The maximum gap near the Fermi level and maximum atomic spin moment in this table belong to 7 point defects in crystals that contain oxygen and result from calculations with r2SCAN0 in the unnamed plane-wave code. All calculations use geometries relaxed beforehand with PBEsol.

```
crystal    crystal structure                                                                   defect  max. gap near the Fermi level (eV)  max. spin moment of an atom (μB)
Al3GaO6                   R3                                               Zn-doped, cell of 40 atoms                               6.721                             0.120
Li2PNO2               Cmc2_1                                               Ge-doped, cell of 36 atoms                               5.767                             0.485
SiCO4                     P2                               Si vacancy (site 2 of 2), cell of 35 atoms                               4.804                             0.665
ZrHf2TiO8              P-42m                                        Cu interstitial, cell of 49 atoms                               3.720                             0.347
BaMnO3      cubic perovskite                                         O interstitial, cell of 41 atoms                               2.421                             2.599
GaInO3                  C2/m                                                                   25% Zn                               2.285                             0.658
AlGaCu2O4               C2/m  Al vacancy, +2.4% biaxial strain in the (10-10) plane, cell of 31 atoms                               0.899                             0.344
```

Of all entries, Zn-doped Al3GaO6 shows the largest maximum gap near the Fermi level (6.721 eV) and the Al vacancy in AlGaCu2O4 the smallest (0.899 eV). The maximum gap near the Fermi level and the maximum atomic spin moment show no clear relation in this table.